The table lists the minimum optical phonon frequency and birefringence of 7 crystals of three elements, calculated with r2SCAN in the unnamed code.

| crystal | structure | min. optical phonon at Γ (cm⁻¹) | birefringence, extraordinary less ordinary index |
|---|---|---|---|
| Na3NbSe4 | I-43m | 61 | 0.00 |
| K2SiF6 | Fm-3m | 69 | 0.00 |
| SnPbO3 | R3m | 69 | -0.02 |
| LiGaSe2 | I-42d | 76 | 0.08 |
| CaSb2O6 | P-31m | 142 | -0.18 |
| WTeO6 | R-3 | 182 | 0.06 |
| Mg2SiO4 | spinel | 207 | 0.00 |

The data give no sign of a clear connection between birefringence and minimum optical phonon frequency. Of all entries, LiGaSe2 has the highest birefringence, 0.08, and CaSb2O6 the lowest, -0.18.